The following table gives bulk modulus, elastic constant C33 and lattice parameter c for 7 crystals of space group P6mm that contain germanium, as calculated by UPET 0.3.1 at the PET-OMat-S level.

```
crystal	bulk modulus (GPa)	C33 (GPa)	c (Å)
YHf3Mn3Ge6	101	218.2	8.4142
YTa3Mn3Ge6	125	272.9	8.4260
YV3Mn3Ge6	136	320.8	8.3034
ZrCo6SiGe5	173	426.0	7.7714
VCo6Si3Ge3	181	427.1	7.5789
HfCo6SiGe5	177	431.1	7.7655
TiCo6Si3Ge3	184	438.3	7.6122
```

Elastic constant C33 ranges from 218.2 GPa for YHf3Mn3Ge6 to 438.3 GPa for TiCo6Si3Ge3. In most cases, the higher the bulk modulus, the higher the elastic constant C33. The tendency does not hold for VCo6Si3Ge3 compared with HfCo6SiGe5. Although VCo6Si3Ge3 has the higher bulk modulus (181 GPa, against 177 GPa for HfCo6SiGe5), its elastic constant C33 of 427.1 GPa is lower than the 431.1 GPa of HfCo6SiGe5. Crystals that contain silicon (4 entries) have a mean elastic constant C33 of 430.6 GPa, the others one of 270.6 GPa.

Not all of these crystals are necessarily makeable. The calculations do not address this, and some crystals exist only on paper.